This table holds distance to the site's neighbours, change in volume per atom and substitution energy for 9 point defects in crystals that contain tellurium. The values come from r2SCAN calculations in the unnamed plane-wave code.

| crystal | crystal structure | defect | mean distance to neighbours (Å) | change in volume (%) | substitution energy (eV) |
|---|---|---|---|---|---|
| HgTe | zinc blende | Ge-doped, cell of 54 atoms | 2.552 | -1.0 | 1.80 |
| Cd4Te3S | Pmm2 | Al-doped, cell of 32 atoms | 2.651 | -0.2 | 0.82 |
| Ag2SiTe3 | Cmc2_1 | Au-doped, cell of 36 atoms | 2.750 | -0.3 | 0.31 |
| AlAgTe2 | I-42d | Ge-doped, cell of 40 atoms | 2.757 | 0.7 | 1.97 |
| MnCd3Te4 | Pmm2 | Sb-doped, cell of 32 atoms | 2.767 | -0.3 | 1.72 |
| Zn2AlCuTe4 | I-42m | In-doped, cell of 40 atoms | 2.796 | 1.0 | 0.31 |
| ZnTe | zinc blende | Sc-doped, cell of 32 atoms | 2.820 | 2.3 | -0.20 |
| CdHgTeSe | R3m | Bi-doped, cell of 28 atoms | 2.824 | 1.4 | 2.12 |
| CdHg4Te5 | I-4m2 | Bi-doped, cell of 30 atoms | 3.048 | 2.8 | 1.22 |

The change in volume per atom ranges from -1.0 % for Ge-doped HgTe to 2.8 % for Bi-doped CdHg4Te5. Where the change in volume per atom is larger, the distance to the site's neighbours is mostly larger as well. Compare Al-doped Cd4Te3S and Sb-doped MnCd3Te4: the change in volume per atom is -0.2 % against -0.3 %, the distance to the site's neighbours 2.651 Å against 2.767 Å, so Al-doped Cd4Te3S combines a larger change in volume per atom with a distance to the site's neighbours that is smaller. Each defect is neutral, and its energy assumes that atoms are exchanged with the pure elements.